**Point defects in crystals that contain silicon: change in volume per atom and distance to the site's neighbours**

Below are 16 point defects in crystals that contain silicon. Their change in volume per atom and distance to the site's neighbours come from calculations with LDA in CP2K.

| crystal | crystal structure | defect | change in volume (%) | mean distance to neighbours (Å) |
|---|---|---|---|---|
| Si11Ge | P-4m2 | 9.09% B | -7.1 | 2.0965 |
| Si4SnC5 | P3m1 | Ge-doped, cell of 40 atoms | -1.7 | 1.9230 |
| CdSiP2 | I-42d | 10% Ga | -0.9 | 2.3969 |
| Si7Ge3 | Cm | P-doped, cell of 30 atoms | -0.8 | 2.3239 |
| Si | Cmcm | Fe-doped, cell of 36 atoms | -0.8 | 2.2250 |
| Si7Ge | P-42m | Ga-doped, +2.4% biaxial strain in the (001) plane, cell of 32 atoms | 0.1 | 2.4033 |
| Si4Ge7Sn | P3m1 | Al-doped, cell of 36 atoms | 0.3 | 2.5004 |
| Si2GeSn | P-4m2 | 25% Pb, +2.4% biaxial strain in the (001) plane | 0.6 | 2.5829 |
| Si3Ge3Sn2 | P3m1 | 16.7% Al, −1.5% biaxial strain in the (0001) plane | 1.3 | 2.5079 |
| Si9Ge | R3m | Bi-doped, cell of 40 atoms | 1.4 | 2.5936 |
| Ti2Si3Ge | C222 | 16.7% Ga | 1.8 | 2.6783 |
| Si5Ge3 | P3m1 | Sb-doped, cell of 32 atoms | 1.8 | 2.5656 |
| CoNi3Si8 | Cmmm | 12.5% Ge | 2.1 | 2.5372 |
| Si3Ge5 | Cm | 8.33% Sb | 2.2 | 2.5755 |
| Si3Ge2SnC2 | Pmm2 | 12.5% Bi, +3% biaxial strain in the (001) plane | 2.3 | 2.6789 |
| SiGe | zinc blende | 12.5% In | 3.7 | 2.5077 |

SiGe with 12.5% In has the largest change in volume per atom in the table, at 3.7 %. Si11Ge with 9.09% B has the smallest change in volume per atom, at -7.1 %. There is a trend in the table. Crystals with a larger distance to the site's neighbours tend to have a larger change in volume per atom. Bi-doped Si9Ge and SiGe with 12.5% In go against this trend. The distance to the site's neighbours of Bi-doped Si9Ge is larger (2.5936 Å against 2.5077 Å). But its change in volume per atom is smaller (1.4 % against 3.7 %).